Using SIESTA at the PBE level, the band gap and density were computed for 12 crystals that contain oxygen, and the table below reports them. The mean atomic mass is not a calculated result. It follows directly from the chemical formula.

| crystal | band gap (eV) | density (g/cm³) | mean atomic mass (u) |
|---|---|---|---|
| Ba2LaIrO6 (R-3) | 0.00 | 7.22 | 70 |
| Ti2Pb3O7 (I4/mmm) | 1.57 | 8.34 | 69 |
| MoSeO2 (P4/mmm) | 0.00 | 4.68 | 52 |
| Sr2TiTaO6 (Fm-3m) | 0.00 | 6.46 | 50 |
| BaSr2Nb3O9 (P4/mmm) | 0.00 | 5.98 | 49 |
| GeSn3O8 (P2) | 0.54 | 6.46 | 46 |
| BaCaZr2O6 (I-42m) | 3.60 | 5.32 | 46 |
| Zn4CdO5 (R3m) | 0.25 | 5.68 | 45 |
| Mg2Zn3CdO6 (R3) | 1.30 | 4.81 | 38 |
| ZrSiO4 (I4_1/amd) | 4.45 | 4.53 | 31 |
| Li3MnNi3O8 (R-3m) | 0.00 | 4.54 | 25 |
| Li5NbO5 (C2/m) | 3.01 | 3.14 | 19 |

- In general, a higher mean atomic mass goes along with a higher density in these crystals, with some exceptions.
- The comparison between MoSeO2 and GeSn3O8 departs from this pattern, since MoSeO2 has the higher mean atomic mass, 52 u against 46 u, while its density is lower, 4.68 g/cm³ against 6.46 g/cm³.
- Density is the mean atomic mass divided by the volume per atom, so a crystal with heavier atoms can still be less dense if each atom has enough room. This is the case for MoSeO2: its volume per atom is 18.36 Å³, while that of GeSn3O8 is 11.93 Å³.
- Looking at the density column, Ti2Pb3O7 stands at the top with 8.34 g/cm³, whereas Li5NbO5, at 3.14 g/cm³, has the lowest density of the table.

The measured band gaps are usually larger than those calculated with PBE.